Crystals of space group P3m1, calculated elastic constant C12 and volume per atom

This table gives 15 crystals of space group P3m1 with their elastic constant C12 and volume per atom, calculated in GPAW with PBEsol.

| crystal | C12 (GPa) | volume per atom (Å³) |
|---|---|---|
| Zn2TeSe | 42 | 25.055 |
| AlInSbAs | 40 | 28.485 |
| SiGe2 | 44 | 21.931 |
| TiSi2C3 | 115 | 11.213 |
| Ga5BAs6 | 49 | 21.475 |
| Hg4TeS3 | 46 | 27.674 |
| Zn3Te2Se | 36 | 25.953 |
| YZnAgP2 | 59 | 18.669 |
| ZnPbAsP | 50 | 24.646 |
| Si2Ge2SnC | 53 | 19.466 |
| Cu2BrCl | 50 | 20.361 |
| MgZn2CdS4 | 53 | 21.334 |
| CsTiTlCl6 | 12 | 27.567 |
| In3SbAsP | 38 | 29.085 |
| TiAl2Pt | 102 | 15.537 |

Of all entries, TiSi2C3 has the highest elastic constant C12, 115 GPa, and CsTiTlCl6 the lowest elastic constant C12, 12 GPa. A larger volume per atom generally goes with a lower elastic constant C12 here, though not in every case.

Compare AlInSbAs and Zn3Te2Se. AlInSbAs has a larger volume per atom (28.485 Å³ vs 25.953 Å³), but its elastic constant C12 is higher: 40 GPa vs 36 GPa. Mean elastic constant C12: 76 GPa for the 3 crystals that contain titanium, 47 GPa for the others.